## Table of maximum atomic spin moment and mean nearest-neighbour distance for films that contain manganese

The table lists maximum atomic spin moment and mean nearest-neighbour distance for 9 films that contain manganese, calculated at the PBE level with VASP 6.6.1.

| crystal | crystal structure | film | max. spin moment of an atom (μB) | mean nearest-neighbour distance (Å) |
|---|---|---|---|---|
| MnB(001) | Pnma | 6.2 Å | 2.5 | 1.923 |
| EuMnO2(11-20) | R-3m | 3.4 Å | 6.5 | 2.053 |
| Sr2MnO4(001) | I4/mmm | 12.5 Å | 2.6 | 2.111 |
| MnNiO2(110) | P4/mmm | 4.4 Å | 4.2 | 2.111 |
| LaMnSi2(001) | Cmcm | 4.0 Å | 3.2 | 2.568 |
| MnAlInCu(110) | P4mm | 4.2 Å | 3.4 | 2.585 |
| Mn3Fe3Pt2(111) | – | 9 Å, Mn at the surface | 3.5 | 2.626 |
| MnSb(10-10) | NiAs type | 3.5 Å | 3.5 | 2.685 |
| Mn3Bi2As(10-10) | – | 11 Å, As at the surface | 3.6 | 2.743 |

The mean nearest-neighbour distance ranges from 1.923 Å for MnB(001) to 2.743 Å for Mn3Bi2As(10-10). In this set, mean nearest-neighbour distances and maximum atomic spin moments vary without any clear connection.